## Calculated minimum direct gap, electron affinity and ionisation energy of films that contain sulfur

Listed below are 12 films that contain sulfur with their minimum direct gap, electron affinity and ionisation energy, calculated in GPAW 26.7.0 at the PBE level. The structures used here come from a prior relaxation with PBEsol.

| crystal | crystal structure | film | minimum direct gap (eV) | electron affinity (eV) | ionisation energy (eV) |
|---|---|---|---|---|---|
| Cd2SeS(11-20) | R-3m | 7.8 Å | 0.2 | 4.9 | 5.1 |
| HfSnS4(100) | P2_1 | 18.6 Å | 0.7 | 5.8 | 6.5 |
| In2CS(11-20) | R3m | 7.6 Å | 0.7 | 4.3 | 4.9 |
| Hg3SeS2(100) | I-4m2 | 6.3 Å | 0.8 | 4.5 | 5.4 |
| ZrTiS4(010) | P2_1/m | 7.3 Å | 1.1 | 5.0 | 6.0 |
| GaCuSeS(010) | Cc | 11.5 Å | 1.2 | 4.0 | 5.2 |
| BaAg2S2(11-20) | P-3m1 | 6.5 Å | 1.2 | 2.7 | 3.9 |
| GaCu2BS4(100) | I-4 | 12.7 Å | 1.3 | 4.3 | 5.5 |
| Zn2Cd2S3O(11-20) | – | 8 Å, O at the surface | 1.8 | 4.0 | 5.9 |
| BaSnS2(010) | P2_1/c | 6.0 Å | 2.0 | 1.9 | 3.9 |
| CaMgS2(11-20) | R-3m | 7.7 Å | 2.3 | 2.5 | 4.8 |
| Hf2SO3(001) | – | 10 Å, S at the surface | 2.5 | 4.3 | 6.9 |

The minimum direct gap and the electron affinity tend to move in opposite directions: where the minimum direct gap is larger, the electron affinity is mostly smaller. Hf2SO3(001) and BaAg2S2(11-20) depart from this tendency. The minimum direct gap of Hf2SO3(001) is larger (2.5 eV against 1.2 eV), but its electron affinity is larger (4.3 eV against 2.7 eV).

Of all entries, Hf2SO3(001) has the largest minimum direct gap (2.5 eV) and Cd2SeS(11-20) the smallest minimum direct gap (0.2 eV). The 3 crystals that contain selenium have a mean minimum direct gap of 0.7 eV, the others a mean of 1.5 eV.